Calculated density of states near the Fermi level and defect formation energy of point defects in crystals that contain carbon

Below are 18 point defects in crystals that contain carbon with their density of states near the Fermi level and defect formation energy, all calculated with r2SCAN using VASP 6.6.1.

```
crystal    crystal structure                                                      defect  DOS within 0.4 eV of the Fermi level (states/eV per atom)  defect formation energy (eV)
V3Al2WC2                P3m1   W-on-Al antisite (next to 6 Al and 6 V), cell of 32 atoms                                                       0.56                          1.47
Nb2CN                   P3m1                                 C vacancy, cell of 35 atoms                                                       0.51                          0.81
Ti2C                   Fd-3m                            C interstitial, cell of 25 atoms                                                       0.49                          0.12
TaNbCN                  Pmm2                            H interstitial, cell of 33 atoms                                                       0.45                         -0.14
TiMoC2                  R-3m                                 C vacancy, cell of 27 atoms                                                       0.36                         -0.11
NbSiC2                   R3m  Si-on-C antisite (next to 3 Nb and 1 Si), cell of 28 atoms                                                       0.35                          2.54
Ta3NbSiC3               Immm         Ta vacancy (next to 5 C and 1 Si), cell of 31 atoms                                                       0.35                          1.28
Ti4CN3                  Cmmm                   N vacancy (site 2 of 2), cell of 31 atoms                                                       0.35                          2.82
TiTaCN                   R3m                            C interstitial, cell of 29 atoms                                                       0.33                          5.32
Ti6CN5                  C2/m          Ti vacancy (next to 2 C and 4 N), cell of 23 atoms                                                       0.31                          4.53
Zr2SiC                Pmc2_1                            H interstitial, cell of 33 atoms                                                       0.30                          0.19
Ta3NbC4                P-6m2                                Nb vacancy, cell of 31 atoms                                                       0.29                          4.21
MoC                  WC type                            N interstitial, cell of 37 atoms                                                       0.21                          3.39
Zr2Hf2C3N               R-3m                            O interstitial, cell of 33 atoms                                                       0.17                          0.90
Hf5C4N                  R-3m                            O interstitial, cell of 31 atoms                                                       0.15                          0.91
HfTiC2                P4/mmm                         Ti-on-Hf antisite, cell of 32 atoms                                                       0.13                          0.24
Si5C                   P-6m2                          Si-on-C antisite, cell of 36 atoms                                                       0.09                         -2.04
Si5GeC4                 Imm2           Ge-on-Si antisite (next to 3 C), cell of 30 atoms                                                       0.08                          1.09
```

The density of states near the Fermi level gives no clear guide to the defect formation energy here. Neutral defects only, with energies for exchange of atoms with the pure elements.